**Mean nearest-neighbour distance and density in crystals of three elements**

The mean nearest-neighbour distance and density of 18 crystals of three elements were calculated with PBE, using Quantum ESPRESSO, and are collected in the table. The mean atomic mass follows from the formula alone and was not calculated.

\begin{tabular}{lrrrr}
\hline
crystal & structure & mean nearest-neighbour distance (Å) & mean atomic mass (u) & density (g/cm³) \\
\hline
LaAlGe & I4\_1md & 2.75 & 80 & 5.58 \\
FeNiPt2 & P4/mmm & 2.67 & 126 & 15.19 \\
CaTaO3 & cubic perovskite & 2.18 & 54 & 6.86 \\
LiGa2Ir & Heusler & 2.64 & 85 & 9.97 \\
Li2WO4 & spinel & 1.90 & 37 & 5.58 \\
TiSi4C5 & I-4m2 & 1.91 & 22 & 3.32 \\
FeCoPt2 & Pmmm & 2.64 & 126 & 15.86 \\
LaMgTl & P-62m & 3.15 & 123 & 7.03 \\
ZrPdSi2 & P4/mmm & 2.78 & 63 & 6.63 \\
Co2NiRu & P4/mmm & 2.55 & 69 & 9.79 \\
GaBP2 & R3m & 2.08 & 36 & 3.67 \\
Hf2SN & P4/mmm & 2.44 & 101 & 11.51 \\
Cd6HgTe7 & R3m & 2.87 & 126 & 5.75 \\
BeAlNi2 & Heusler & 2.40 & 38 & 5.98 \\
Zn2CdS3 & Cmc2\_1 & 2.39 & 57 & 4.28 \\
Ti4Si3Ge & P2/m & 2.62 & 44 & 4.79 \\
Mg2TeS & P-6m2 & 2.78 & 52 & 3.88 \\
In4AsP3 & P-43m & 2.60 & 78 & 4.77 \\
\hline
\end{tabular}

The smallest mean nearest-neighbour distance in the table is that of Li2WO4 (1.90 Å), and the largest mean nearest-neighbour distance is that of LaMgTl (3.15 Å). Crystals with a larger mean nearest-neighbour distance tend to have a higher mean atomic mass. Comparing Mg2TeS with Hf2SN gives a counterexample. The mean nearest-neighbour distance of Mg2TeS (2.78 Å) exceeds that of Hf2SN (2.44 Å), while the mean atomic mass of Mg2TeS (52 u) is lower than that of Hf2SN (101 u).